Shear modulus, elastic constant C12, lattice parameter a and elastic constant C11 across crystals of space group P4/m that contain gallium

Here 7 crystals of space group P4/m that contain gallium appear with their shear modulus, elastic constant C12, lattice parameter a and elastic constant C11, each computed with PET-OMat-S using UPET.

| crystal | shear modulus (GPa) | C12 (GPa) | a (Å) | C11 (GPa) |
|---|---|---|---|---|
| Ga3Mo2 | 49.49 | 136.4 | 6.472 | 188.60 |
| Ta2Ga3 | 60.22 | 97.0 | 6.317 | 216.19 |
| GaNi5Hg4 | 26.16 | 84.0 | 7.136 | 158.47 |
| GaCd4Ni5 | 24.60 | 72.0 | 7.092 | 167.82 |
| HfTi5Ga4 | 64.76 | 54.0 | 7.156 | 214.06 |
| Mg4GaNi5 | 28.15 | 47.0 | 6.794 | 148.93 |
| Li4GaNi5 | 36.07 | 43.1 | 6.224 | 141.01 |

The lattice parameter a peaks at 7.156 Å for HfTi5Ga4 and bottoms out at 6.224 Å for Li4GaNi5. The table reveals no clear link between the elastic constant C11 and the lattice parameter a.